Crystals that contain lutetium, computed band gap on the k-point mesh and maximum atomic spin moment

The table holds calculated band gap on the k-point mesh and maximum atomic spin moment of 15 crystals that contain lutetium. Method: r2SCAN. Program: VASP. The structures used here come from a relaxation with PBE+U. That step came first. Zero stands for any gap under 0.1 eV.

| crystal | gap on the k-point mesh (eV) | max. spin moment of an atom (μB) |
|---|---|---|
| CaLuCrO4 (Cmcm) | 2.4 | 2.73 |
| Lu2Ni2O5 (Pbam) | 1.6 | 1.58 |
| Lu2CrFeO6 (P2_1/c) | 1.3 | 4.08 |
| LuMn3Cr4O12 (Im-3) | 1.2 | 3.88 |
| LuVO3 (Pnma) | 0.7 | 1.74 |
| Lu3ScV4O12 (Pm) | 0.7 | 1.74 |
| NaLuMn6O8 (R3) | 0.6 | 4.42 |
| CaLuVO4 (Aem2) | 0.5 | 1.80 |
| Lu2VNiO6 (P2_1/c) | 0.5 | 1.63 |
| NaLuCo6O8 (R-3) | 0.4 | 2.51 |
| LiLuCr2O6 (Pmn2_1) | 0.1 | 2.15 |
| BaLu2Ni2O7 (C2/m) | 0.0 | 1.07 |
| LuV4Ag3O12 (C2/m) | 0.0 | 0.82 |
| BaLuMn2O6 (Cmmm) | 0.0 | 3.40 |
| Sr2LuMn3O7 (Pmmm) | 0.0 | 4.09 |

The band gap on the k-point mesh and the maximum atomic spin moment show no clear relation in this table. Split the table by whether the crystals contain chromium. The 4 that do have a mean band gap on the k-point mesh of 1.2 eV. The others have a mean of 0.5 eV.